Calculated ionisation energy, minimum direct gap and electron affinity of films that contain magnesium

This report covers 8 films that contain magnesium. For each of them I calculated the ionisation energy, minimum direct gap and electron affinity with PBEsol+D3(BJ) in GPAW, and the table gives the values. All structures were relaxed beforehand with r2SCAN, and I kept them fixed for the calculations reported here.

| crystal | crystal structure | film | ionisation energy (eV) | minimum direct gap (eV) | electron affinity (eV) |
|---|---|---|---|---|---|
| NaMgF3(001) | Pnma | 10.7 Å | 7.990 | 5.99 | 2.0 |
| MgBeSe2(11-20) | P3m1 | 7.8 Å | 6.038 | 3.02 | 3.0 |
| MgHg2S3(11-20) | P3m1 | 4.1 Å | 5.971 | 1.93 | 4.0 |
| MgTe(110) | rock salt | 4.2 Å | 4.993 | 1.54 | 3.4 |
| Mg2Zn4Te3S3(010) | Cm | 18.5 Å | 5.323 | 1.29 | 4.0 |
| MgHg2Te2S(11-20) | P3m1 | 6.7 Å | 5.368 | 1.11 | 4.3 |
| Mg2Ge(111) | antifluorite | 11.0 Å | 3.328 | 0.81 | 2.9 |
| MgZnSe2(10-10) | R-3m | 6.6 Å | 4.918 | 0.60 | 4.8 |

On the whole, a higher ionisation energy is mostly found in the crystals whose minimum direct gap is larger. The trend does not hold for MgTe(110) and MgHg2Te2S(11-20). Although the minimum direct gap of MgTe(110) is larger (1.54 eV compared with 1.11 eV), its ionisation energy of 4.993 eV is lower than the 5.368 eV of MgHg2Te2S(11-20). Of the crystals in the table, NaMgF3(001) has the largest minimum direct gap (5.99 eV) and MgZnSe2(10-10) the smallest minimum direct gap (0.60 eV).